## Calculated values of maximum atomic spin moment and gap between filled and empty levels across vanadium-doped crystals that contain oxygen

This data set lists the maximum atomic spin moment and gap between filled and empty levels of 7 vanadium-doped crystals that contain oxygen, all calculated with r2SCAN in GPAW.

```
crystal   crystal structure                     defect  max. spin moment of an atom (μB)  gap between filled and empty levels (eV)
BaSi6N8O               Imm2  V-doped, cell of 32 atoms                               0.9                                     1.023
GeO2                 rutile  V-doped, cell of 24 atoms                               1.0                                     1.238
TiSiO4                F-43m  V-doped, cell of 24 atoms                               0.8                                     0.000
HfSnO4                P-4m2  V-doped, cell of 24 atoms                               0.9                                     0.874
TiO2                   Pbcn  V-doped, cell of 24 atoms                               0.9                                     0.881
ZrHf3O8               I-42m  V-doped, cell of 24 atoms                               0.9                                     0.604
GeSn3O8                Cmmm  V-doped, cell of 24 atoms                               1.0                                     1.051
```

In general, the gap between filled and empty levels follows the maximum atomic spin moment: where the maximum atomic spin moment is larger, the gap between filled and empty levels is usually larger too. Of all entries, V-doped GeO2 has the largest gap between filled and empty levels, at 1.238 eV, while V-doped TiSiO4 has the smallest gap between filled and empty levels, at 0.000 eV.